The table lists mean nearest-neighbour distance, band gap and density for 8 crystals that contain oxygen, calculated with PW91 in ABINIT.

| crystal | structure | mean nearest-neighbour distance (Å) | band gap (eV) | density (g/cm³) |
|---|---|---|---|---|
| SiO2 | rutile | 1.77 | 5.190 | 4.2 |
| TiO2 | P4_2/mnm | 1.96 | 1.842 | 4.2 |
| PbTiO3 | P4mm | 1.99 | 1.967 | 7.2 |
| KNbO3 | Amm2 | 2.08 | 2.169 | 4.5 |
| SnO2 | P4_2/mnm | 2.09 | 0.729 | 6.7 |
| SnO2 | rutile | 2.09 | 0.729 | 6.7 |
| PbTiO3 | cubic perovskite | 2.14 | 1.703 | 8.1 |
| PbZrO3 | cubic perovskite | 2.26 | 2.337 | 7.9 |

Crystals with a larger mean nearest-neighbour distance tend to have a higher density as well, though not in every case. The comparison of SnO2 (P4_2/mnm) with PbTiO3 (P4mm) runs against the tendency: the mean nearest-neighbour distance of SnO2 (P4_2/mnm) is larger (2.09 Å against 1.99 Å), whereas its density is lower (6.7 g/cm³ against 7.2 g/cm³).

Of the crystals in the table, 3 contain lead. Their mean density is 7.7 g/cm³, against 5.3 g/cm³ for the others. With mean nearest-neighbour distances of 2.08 Å and 2.09 Å, KNbO3 and SnO2 (rutile) are almost alike in this respect, but the density is 4.5 g/cm³ for KNbO3 and 6.7 g/cm³ for SnO2 (rutile).